## Calculated electron affinity, minimum direct gap and ionisation energy of films with (11-20) faces that contain tellurium

For 12 films with (11-20) faces that contain tellurium, I calculated the electron affinity, minimum direct gap and ionisation energy with HSE06 in VASP 6.6.1. The results are in the table below. The crystal structures had been relaxed beforehand with r2SCAN.

```
crystal            crystal structure    film  electron affinity (eV)  minimum direct gap (eV)  ionisation energy (eV)
ZnHg4Te5(11-20)                  R3m   4.5 Å                     3.5                    2.102                   5.556
PbTe(11-20)                NiAs type  11.2 Å                     4.3                    0.296                   4.556
CdHgTeS(11-20)                  P3m1   6.6 Å                     3.9                    2.152                   6.088
Cd2TeS(11-20)                    R3m   8.7 Å                     3.8                    2.248                   6.061
InBiTe2(11-20)                  R-3m   9.0 Å                     3.8                    0.717                   4.313
CdPbTeSe(11-20)                  R3m   6.4 Å                     3.1                    2.453                   5.384
SnPb4Te5(11-20)                 R-3m   9.1 Å                     3.7                    1.334                   4.955
HgCdTe2(11-20)                  P3m1   6.9 Å                     3.7                    2.093                   5.773
GaHgSbTe(11-20)                  R3m   6.6 Å                     4.4                    1.256                   5.259
MgZnCd3Te5(11-20)                R3m   4.5 Å                     3.1                    2.955                   6.012
ZnHgTeSe(11-20)                  R3m   6.4 Å                     3.8                    1.942                   5.766
Mg2Cd3Te5(11-20)                 R3m   9.2 Å                     3.5                    2.561                   6.027
```

The largest minimum direct gap belongs to MgZnCd3Te5(11-20) (2.955 eV), and the smallest minimum direct gap to PbTe(11-20) (0.296 eV). The minimum direct gap and the ionisation energy tend to rise together: crystals with a larger minimum direct gap mostly show a higher ionisation energy. An exception can be seen in CdPbTeSe(11-20), whose minimum direct gap (2.453 eV) is larger than that of HgCdTe2(11-20) (2.093 eV), while its ionisation energy (5.384 eV) is lower than that of HgCdTe2(11-20) (5.773 eV). Averaged over the 6 crystals that contain cadmium, the minimum direct gap is 2.410 eV. For the remaining crystals it is 1.274 eV.